### Computed band gap and mean nearest-neighbour distance of selected crystals that contain sulfur

This table contains 12 crystals that contain sulfur together with their band gap and mean nearest-neighbour distance, each calculated with PBEsol as implemented in VASP.

```
crystal              band gap (eV)  mean nearest-neighbour distance (Å)
Sn2Pb2SeS3 (I4/mmm)            0.0                                2.916
LaS2 (P4/nmm)                  0.0                                2.882
Zn4Bi2S (P4/mmm)               0.0                                2.732
Hg4TeSeS2 (P1)                 0.0                                2.595
ZrS (P4/nmm)                   0.0                                2.593
ZrHf3S8 (P-42m)                0.8                                2.504
CaS3 (Pmm2)                    0.0                                2.462
MgMnS2 (R3m)                   0.5                                2.397
Zn5CdTe2S4 (Cm)                0.7                                2.388
V3Ag2TeS6 (P-62m)              0.0                                2.372
GaAsTeS2 (Imm2)                0.0                                2.365
CuS (P6_3/mmc)                 0.0                                2.176
```

With 2.916 Å, the mean nearest-neighbour distance of Sn2Pb2SeS3 is the largest in the set. With 2.176 Å, that of CuS is the smallest. Sorting the crystals by band gap does not produce any clear ordering in mean nearest-neighbour distance.